# Crystals with the cubic perovskite structure: Poisson's ratio and elastic constant C11

The table below lists the Poisson's ratio and elastic constant C11 of 13 crystals with the cubic perovskite structure, all of which were calculated with LDA in SIESTA 5.4.2.

| crystal | Poisson's ratio | C11 (GPa) |
|---|---|---|
| CsSbO3 | 0.1964 | 247.18 |
| BaSnO3 | 0.2236 | 310.41 |
| BaTiO3 | 0.2304 | 354.71 |
| RbMgF3 | 0.2429 | 162.56 |
| KMgF3 | 0.2470 | 179.34 |
| BaNbO3 | 0.2762 | 389.24 |
| LiTaO3 | 0.2817 | 517.06 |
| BaWO3 | 0.2876 | 441.05 |
| SrGeS3 | 0.3017 | 140.02 |
| CsCdCl3 | 0.3056 | 79.72 |
| MgAgF3 | 0.3107 | 210.24 |
| CaNbO3 | 0.3477 | 425.31 |
| RbAgF3 | 0.3642 | 143.60 |

At 0.3642, the Poisson's ratio of RbAgF3 is the highest in the table, whereas CsSbO3 has the lowest Poisson's ratio, with 0.1964. For these crystals, the Poisson's ratio and the elastic constant C11 vary without any clear connection to each other.